Crystals of two elements: volume per atom and density

This file covers 9 crystals of two elements. Their volume per atom and density are results of calculations with TPSS in VASP, not measured values. The column of mean atomic mass is computed from composition, not from the calculations.

\begin{tabular}{lrrrr}
\hline
crystal & structure & volume per atom (Å³) & density (g/cm³) & mean atomic mass (u) \\
\hline
PtTe & zinc blende & 27.1 & 9.9 & 161.34 \\
AuSb2 & fluorite & 26.6 & 9.2 & 146.83 \\
GaTl & rock salt & 25.6 & 8.9 & 137.05 \\
NdTe & rock salt & 33.0 & 6.8 & 135.92 \\
MnPt & P4/mmm & 14.8 & 14.1 & 125.01 \\
PdTe & WC type & 22.5 & 8.6 & 117.01 \\
YSb & rock salt & 29.6 & 5.9 & 105.33 \\
TaN & WC type & 10.9 & 14.9 & 97.48 \\
InSe & CsCl type & 23.3 & 6.9 & 96.90 \\
\hline
\end{tabular}

The density ranges from 5.9 g/cm³ for YSb to 14.9 g/cm³ for TaN. The density and the volume per atom broadly move in opposite directions: where the density is higher, the volume per atom is usually smaller.

One case that departs from this is PtTe, whose density of 9.9 g/cm³ exceeds the 8.6 g/cm³ of PdTe, while its volume per atom of 27.1 Å³ is larger than the 22.5 Å³ of PdTe. Density is the mean atomic mass divided by the volume per atom. For PtTe the first is 161.34 u and for PdTe it is 117.01 u, and this heavier average mass makes PtTe denser than PdTe despite its larger volume per atom. NdTe and InSe differ little in the density, at 6.8 g/cm³ and 6.9 g/cm³, but their volume per atom, 33.0 Å³ and 23.3 Å³, is distinctly different.